Calculated electron affinity and ionisation energy of films that contain oxygen

The table below gives the electron affinity and ionisation energy of 7 films that contain oxygen, all calculated with EV93 in VASP. Structural relaxation had been carried out earlier with HSE06.

```
crystal	crystal structure	film	electron affinity (eV)	ionisation energy (eV)
GeO2(10-11)	P3_121	13.8 Å	6.134	7.071
CoAs2O6(10-11)	P-31m	6.1 Å	4.931	5.999
NbGaO4(010)	P2/c	16.7 Å	3.624	6.749
GaBiO3(001)	Pcca	19.8 Å	1.937	4.234
SrO2(100)	Cmcm	7.7 Å	1.627	3.544
Ba3Lu2O6(101)	I4/mmm	8.4 Å	1.501	3.679
Li2O(001)	Pnma	14.6 Å	1.144	3.445
```

In this table the largest electron affinity belongs to GeO2(10-11) (6.134 eV) and the smallest to Li2O(001) (1.144 eV). There is a general tendency for the electron affinity to be larger in crystals with a higher ionisation energy. Compared with CoAs2O6(10-11), NbGaO4(010) has the higher ionisation energy (6.749 eV against 5.999 eV) and yet the smaller electron affinity (3.624 eV against 4.931 eV).